Calculated minimum direct gaps for 6 crystals that contain zirconium (rev-vdW-DF2, VASP 6.6.1). All crystal structures had first been relaxed with PBE+D3(BJ). Mean atomic mass comes straight from the formula, not from the calculations.

```
crystal           minimum direct gap (eV)  mean atomic mass (u)
ZrSeS (P3m1)                          1.2                    67
ZrHf3Se7S (Cm)                        0.3                   101
ZrMoTeO8 (P3m1)                       3.2                    40
ZrS2 (CdI2 type)                      1.4                    52
ZrHfSeS5 (Pm)                         0.9                    64
ZrHfSnS6 (P3m1)                       1.5                    65
```

The largest minimum direct gap in the table is that of ZrMoTeO8 (3.2 eV), the smallest that of ZrHf3Se7S (0.3 eV). Where the mean atomic mass is higher, the minimum direct gap tends to be smaller.

The trend fails for ZrSeS and ZrHfSeS5. Although the mean atomic mass of ZrSeS is higher (67 u, against 64 u), its minimum direct gap is larger, at 1.2 eV against 0.9 eV. Mean minimum direct gap: 0.8 eV for the 3 crystals that contain selenium, 2.0 eV for the rest.